We list below the minimum direct gap, ionisation energy and electron affinity of 8 films with (110) faces. None of these numbers is measured: all come from WC calculations run in GPAW. The crystal structures used here had been relaxed beforehand with PBE.

| crystal | crystal structure | film | minimum direct gap (eV) | ionisation energy (eV) | electron affinity (eV) |
|---|---|---|---|---|---|
| ZnTe(110) | zinc blende | 4.4 Å | 2.51 | 5.41 | 2.986 |
| InSb(110) | zinc blende | 11.7 Å | 0.47 | 4.56 | 4.088 |
| ZnSe2(110) | Pa-3 | 6.7 Å | 0.72 | 5.02 | 4.350 |
| GaN(110) | zinc blende | 11.3 Å | 1.49 | 5.82 | 4.364 |
| CdSe(110) | zinc blende | 13.2 Å | 1.07 | 5.74 | 4.671 |
| SiO2(110) | C222_1 | 13.2 Å | 1.63 | 6.53 | 4.897 |
| BP(110) | zinc blende | 8.0 Å | 1.13 | 5.52 | 4.967 |
| SnS2(110) | Fd-3m | 10.5 Å | 0.83 | 6.03 | 5.198 |

The ionisation energy ranges from 4.56 eV for InSb(110) up to 6.53 eV for SiO2(110). There is a tendency for the electron affinity and the ionisation energy to rise together: crystals with a larger electron affinity usually have a higher ionisation energy. BP(110) and GaN(110) go against the tendency. Although the electron affinity of BP(110) is larger (4.967 eV versus 4.364 eV), its ionisation energy is lower than that of GaN(110) (5.52 eV versus 5.82 eV).